This table holds calculated values of the mean nearest-neighbour distance and longitudinal speed of sound for 13 crystals that contain phosphorus. The calculations were done in SevenNet 0.13.0 at the SevenNet-l3i5 level.

```
crystal     structure  mean nearest-neighbour distance (Å)  longitudinal speed of sound (km/s)
AlIn3Bi2P2        R3m                                2.694                                3.15
Th4As3PTe4      I-42m                                3.074                                3.42
LiIn3P2Te2      P-4m2                                2.662                                3.49
Th2AsPTe2       P-4m2                                3.079                                3.49
CdSnP2          P-4m2                                2.570                                4.31
Ta2BP            R-3m                                2.349                                4.91
Al3Ga3As5P         Cm                                2.448                                5.08
Ga3AsP2          P3m1                                2.396                                5.10
LuCo4P2      P4_2/mnm                                2.334                                5.62
Al8As7P          P3m1                                2.447                                5.65
GaB2SbP2         P3m1                                2.109                                5.90
MoP2             C2/m                                2.394                                6.54
AlP           WC type                                2.560                                7.46
```

For the longitudinal speed of sound, the two extremes are AlP, at 7.46 km/s, and AlIn3Bi2P2, at 3.15 km/s. There is a general tendency for the mean nearest-neighbour distance to be smaller in crystals whose longitudinal speed of sound is higher. Not every pair follows this. Although AlP has a higher longitudinal speed of sound than Ta2BP (7.46 km/s against 4.91 km/s), its mean nearest-neighbour distance is larger (2.560 Å against 2.349 Å). The 3 crystals that contain tellurium have a mean longitudinal speed of sound of 3.47 km/s, while the others have a mean of 5.37 km/s.